Calculated energy above the bulk and minimum direct gap of single layers

In the table, 20 single layers are given with their energy above the bulk and minimum direct gap, which were obtained from PBE+D3(BJ) calculations in GPAW.

```
crystal,energy above the bulk (J/m²),minimum direct gap (eV)
MgH2O2,0.59,3.326
ZnSn7O8,0.50,2.674
LiCuBr2,0.28,2.400
ZnSn2O3,0.34,2.342
V2MoSiO10,0.49,1.922
Pt4SeS7,0.59,1.861
Ga2Te2ICl,0.25,1.841
Mo3TeSe4S,0.55,1.511
Re3S4Cl,0.39,1.498
Ga5InTe6,0.32,1.377
Sn5SeS9,0.33,1.161
Zn2GeP2Cl2,0.39,1.135
HfSnSe4,0.38,1.049
Sb6Te6Se2S,0.46,0.904
SbAsTe2Se,0.47,0.872
Pt4TeSe4S3,0.72,0.737
ZrTiI2N2,0.30,0.532
Sb2As2Te3Se3,0.63,0.509
CdGeI6,0.20,0.374
TiS3,0.46,0.290
```

The minimum direct gap of MgH2O2, 3.326 eV, is the largest value in the table. At the other end, 0.290 eV is obtained for TiS3. In this table, minimum direct gap and energy above the bulk do not appear to be related in any clear way. Pt4SeS7 and Ga2Te2ICl are almost alike in minimum direct gap (1.861 eV, 1.841 eV) but clearly apart in energy above the bulk (0.59 J/m², 0.25 J/m²).